Computed density and volume per atom in a set of crystals that contain yttrium

For 16 crystals that contain yttrium, the density and volume per atom were calculated with PET-OMat-S, using UPET. The results are given in the following table. Unlike the other columns, the mean atomic mass was not calculated but derived from the formula.

| crystal | structure | mean atomic mass (u) | density (g/cm³) | volume per atom (Å³) |
|---|---|---|---|---|
| YMgAl | P-62m | 47 | 3.310 | 23.4 |
| YScO3 | cubic perovskite | 36 | 4.655 | 13.0 |
| YScAl2N4 | R-3m | 30 | 4.710 | 10.7 |
| Y3InN4 | Pm-3m | 55 | 6.290 | 14.4 |
| Y2AlRe2Sb | Amm2 | 116 | 9.102 | 21.3 |
| YRh2 | cubic Laves | 98 | 9.121 | 17.9 |
| Cs2NaYBr6 | Fm-3m | 86 | 3.742 | 38.0 |
| YFe2B2 | I4/mmm | 44 | 6.018 | 12.3 |
| YMg2VO6 | Cc | 28 | 3.681 | 12.8 |
| Y2MgS4 | spinel | 47 | 3.149 | 24.9 |
| YCuTe2 | P3m1 | 102 | 5.941 | 28.5 |
| Y2AlN3 | C2/m | 41 | 5.205 | 13.1 |
| YFe3 | R-3m | 64 | 7.073 | 15.1 |
| Y2ScInO6 | R3 | 43 | 5.304 | 13.6 |
| YRh2Si2 | I4/mmm | 70 | 7.074 | 16.5 |
| YAl2Ge2 | P-3m1 | 58 | 4.535 | 21.1 |

As a tendency, the crystals whose mean atomic mass is higher also show a larger volume per atom. An exception is found in YRh2Si2 and Y2MgS4: the mean atomic mass of YRh2Si2 is higher (70 u against 47 u), but its volume per atom of 16.5 Å³ is smaller than the 24.9 Å³ of Y2MgS4. A mean volume per atom of 12.4 Å³ is found for the 3 crystals that contain scandium, and one of 19.9 Å³ for the others.